The formation energy and mean nearest-neighbour distance of 11 crystals that contain copper are listed below. They were computed with the unnamed code, using r2SCAN. The mean atomic mass follows directly from the formula. No calculation is needed for it.

<table>
<tr><th>crystal</th><th>mean atomic mass (u)</th><th>formation energy (eV/atom)</th><th>mean nearest-neighbour distance (Å)</th></tr>
<tr><td>CuAg5Sn6 (R-3)</td><td>110</td><td>0.0932</td><td>2.7373</td></tr>
<tr><td>Cu5Ag3 (I4/mmm)</td><td>80</td><td>0.1290</td><td>2.6722</td></tr>
<tr><td>TiAlCuAg (P4mm)</td><td>62</td><td>-0.1605</td><td>2.6442</td></tr>
<tr><td>RbCuAgBr4 (P4_2/mmc)</td><td>82</td><td>-0.8676</td><td>2.6246</td></tr>
<tr><td>Cu2Au4Pd3Sn3 (P3m1)</td><td>133</td><td>0.0451</td><td>2.5862</td></tr>
<tr><td>GaCu7 (Fm-3m)</td><td>64</td><td>-0.0530</td><td>2.5555</td></tr>
<tr><td>Cu2AgPt (P4mm)</td><td>108</td><td>-0.0253</td><td>2.5517</td></tr>
<tr><td>SrCu2S2 (I4/mmm)</td><td>56</td><td>-1.0774</td><td>2.5395</td></tr>
<tr><td>CuAgHgSnSe4 (I-4)</td><td>101</td><td>-0.3151</td><td>2.4926</td></tr>
<tr><td>ZnCu2PbS4 (I-42m)</td><td>66</td><td>-0.4941</td><td>2.3397</td></tr>
<tr><td>KScCuO3 (Imm2)</td><td>33</td><td>-1.9493</td><td>1.9945</td></tr>
</table>

The formation energy ranges from -1.9493 eV/atom for KScCuO3 to 0.1290 eV/atom for Cu5Ag3. In most cases, a larger mean nearest-neighbour distance goes with a higher formation energy.

The tendency fails for RbCuAgBr4 and Cu2AgPt. Of the two, RbCuAgBr4 has the larger mean nearest-neighbour distance, with 2.6246 Å against 2.5517 Å. But the formation energy of RbCuAgBr4 is lower: -0.8676 eV/atom against -0.0253 eV/atom. The same holds for TiAlCuAg and Cu2Au4Pd3Sn3. The mean nearest-neighbour distance of TiAlCuAg is 2.6442 Å, and that of Cu2Au4Pd3Sn3 is 2.5862 Å. So TiAlCuAg has the larger mean nearest-neighbour distance. But the formation energy of TiAlCuAg is lower, with -0.1605 eV/atom against 0.0451 eV/atom. Cu2AgPt and SrCu2S2 have nearly the same mean nearest-neighbour distance, 2.5517 Å and 2.5395 Å. Their formation energy differs clearly, -0.0253 eV/atom against -1.0774 eV/atom.